Films with (100) faces that contain boron, calculated surface energy and mean nearest-neighbour distance

MACE calculations with MACE-MPA-0 give the surface energy and mean nearest-neighbour distance listed here for 15 films with (100) faces that contain boron.

| crystal | crystal structure | film | surface energy (J/m²) | mean nearest-neighbour distance (Å) |
|---|---|---|---|---|
| Ga2InB2P5(100) | I-4m2 | 5.4 Å | 0.616 | 2.132 |
| B3SbAs2(100) | Imm2 | 6.9 Å | 0.796 | 2.046 |
| BSbO4(100) | I-4 | 4.8 Å | 0.985 | 1.508 |
| LaNiBP(100) | P4/nmm | 6.0 Å | 1.111 | 2.160 |
| LaNi2B2C(100) | I4/mmm | 3.8 Å | 1.614 | 1.844 |
| YNi2B2C(100) | I4/mmm | 3.5 Å | 1.931 | 1.820 |
| LuNi2B2C(100) | I4/mmm | 5.1 Å | 2.080 | 1.832 |
| CaPbB4C4(100) | I422 | 10.8 Å | 2.141 | 1.749 |
| FeNiB2(100) | Pmn2_1 | 9.2 Å | 2.491 | 1.926 |
| Nb3B2(100) | P4/mbm | 6.2 Å | 2.649 | 2.135 |
| FeCoB2(100) | Pmn2_1 | 6.0 Å | 2.695 | 1.933 |
| NiB(100) | Cmcm | 7.2 Å | 2.778 | 1.926 |
| Cr2AlB2(100) | Cmmm | 5.8 Å | 2.921 | 1.997 |
| MnCrB8(100) | C2/m | 5.4 Å | 3.468 | 1.738 |
| V3B4(100) | Immm | 5.9 Å | 3.684 | 1.919 |

No clear trend links the surface energy to the mean nearest-neighbour distance in these crystals. Mean nearest-neighbour distance ranges from 1.508 Å for BSbO4(100) to 2.160 Å for LaNiBP(100).